### Minimum direct gap, effective electron mass and effective hole mass of crystals that contain aluminium

The following table gathers 6 crystals that contain aluminium, together with their minimum direct gap, effective electron mass and effective hole mass as calculated at the PBE+D4 level in VASP 6.6.1. Before these calculations, all structures were relaxed with a different method, PBEsol. Keep in mind that the mean atomic mass needs no calculation at all: the formula alone determines it.

```
crystal            minimum direct gap (eV)  electron mass (mₑ)  mean atomic mass (u)  hole mass (mₑ)
AlIn5AsP5 (P3m1)                       0.5               0.060                 69.24             0.2
LaAl2BiO6 (R32)                        2.9               0.323                 49.78             1.8
MgAlInO4 (R3m)                         2.9               0.309                 32.87             2.6
MgZnAl4O8 (F-43m)                      4.5               0.362                 23.26             1.1
MgAl4HgO8 (F-43m)                      2.5               0.297                 32.92             0.9
GaAl3N4 (Pm)                           3.6               0.278                 25.84             0.7
```

As for the effective hole mass, the two ends of the range are marked by MgAlInO4 with 2.6 mₑ and by AlIn5AsP5 with 0.2 mₑ. There is a general tendency in the table for the effective hole mass to increase as the effective electron mass increases. Contrary to this tendency, MgZnAl4O8 has a larger effective electron mass than MgAlInO4 (0.362 mₑ against 0.309 mₑ), while its effective hole mass is smaller (1.1 mₑ against 2.6 mₑ).